### Calculated density of states near the Fermi level, density and volume per atom across crystals that contain antimony

We computed density of states near the Fermi level, density and volume per atom with r2SCAN+rVV10 in the unnamed plane-wave code for 14 crystals that contain antimony, and the table gives the results.

```json
[
  {"crystal": "InNiSb", "structure": "half-Heusler", "DOS within 0.2 eV of the Fermi level (states/eV per atom)": 0.33, "density (g/cm³)": 8.27, "volume per atom (Å³)": 19.757},
  {"crystal": "GeSb2S4", "structure": "R-3m", "DOS within 0.2 eV of the Fermi level (states/eV per atom)": 0.36, "density (g/cm³)": 4.65, "volume per atom (Å³)": 22.657},
  {"crystal": "SbO", "structure": "Pm-3m", "DOS within 0.2 eV of the Fermi level (states/eV per atom)": 0.21, "density (g/cm³)": 6.97, "volume per atom (Å³)": 16.418},
  {"crystal": "In3SbTe3Se3", "structure": "Pm", "DOS within 0.2 eV of the Fermi level (states/eV per atom)": 0.15, "density (g/cm³)": 6.31, "volume per atom (Å³)": 28.594},
  {"crystal": "InCu4Sn2Sb", "structure": "I4/mmm", "DOS within 0.2 eV of the Fermi level (states/eV per atom)": 0.43, "density (g/cm³)": 7.86, "volume per atom (Å³)": 19.231},
  {"crystal": "GaNi4Sn2Sb", "structure": "I4/mmm", "DOS within 0.2 eV of the Fermi level (states/eV per atom)": 0.63, "density (g/cm³)": 8.24, "volume per atom (Å³)": 16.723},
  {"crystal": "GaInSbN", "structure": "Cm", "DOS within 0.2 eV of the Fermi level (states/eV per atom)": 0.22, "density (g/cm³)": 6.47, "volume per atom (Å³)": 20.567},
  {"crystal": "CuSnSb", "structure": "Pmn2_1", "DOS within 0.2 eV of the Fermi level (states/eV per atom)": 0.38, "density (g/cm³)": 7.52, "volume per atom (Å³)": 22.391},
  {"crystal": "Ni4CuSn2Sb", "structure": "I4/mmm", "DOS within 0.2 eV of the Fermi level (states/eV per atom)": 0.60, "density (g/cm³)": 8.41, "volume per atom (Å³)": 16.229},
  {"crystal": "Ni4Sn2BiSb", "structure": "I4/mmm", "DOS within 0.2 eV of the Fermi level (states/eV per atom)": 0.63, "density (g/cm³)": 9.25, "volume per atom (Å³)": 18.023},
  {"crystal": "MgNiSb", "structure": "half-Heusler", "DOS within 0.2 eV of the Fermi level (states/eV per atom)": 0.46, "density (g/cm³)": 6.26, "volume per atom (Å³)": 18.116},
  {"crystal": "NiSnSb", "structure": "Pmn2_1", "DOS within 0.2 eV of the Fermi level (states/eV per atom)": 0.27, "density (g/cm³)": 8.08, "volume per atom (Å³)": 20.500},
  {"crystal": "Sr2NiCuSb2", "structure": "P-6m2", "DOS within 0.2 eV of the Fermi level (states/eV per atom)": 0.53, "density (g/cm³)": 5.91, "volume per atom (Å³)": 25.343},
  {"crystal": "Rb2SbCl6", "structure": "Fm-3m", "DOS within 0.2 eV of the Fermi level (states/eV per atom)": 0.36, "density (g/cm³)": 3.30, "volume per atom (Å³)": 28.234}
]
```

As a rule, crystals with a larger volume per atom here have a lower density, though not every pair follows it. Look at InNiSb and SbO to see that the rule is not strict: InNiSb has a larger volume per atom (19.757 Å³ against 16.418 Å³), but a higher density (8.27 g/cm³ against 6.97 g/cm³). The mean atomic mass is 98 u for InNiSb and 69 u for SbO. These heavier atoms are what make InNiSb the denser crystal, despite its larger volume per atom. The same thing happens with CuSnSb and MgNiSb. Here CuSnSb has the larger volume per atom, 22.391 Å³ against 18.116 Å³, yet its density is higher: 7.52 g/cm³ for CuSnSb and 6.26 g/cm³ for MgNiSb. Why is CuSnSb denser than MgNiSb when its volume per atom is larger? Its atoms are heavier on average (101 u against 68 u), and that explains it.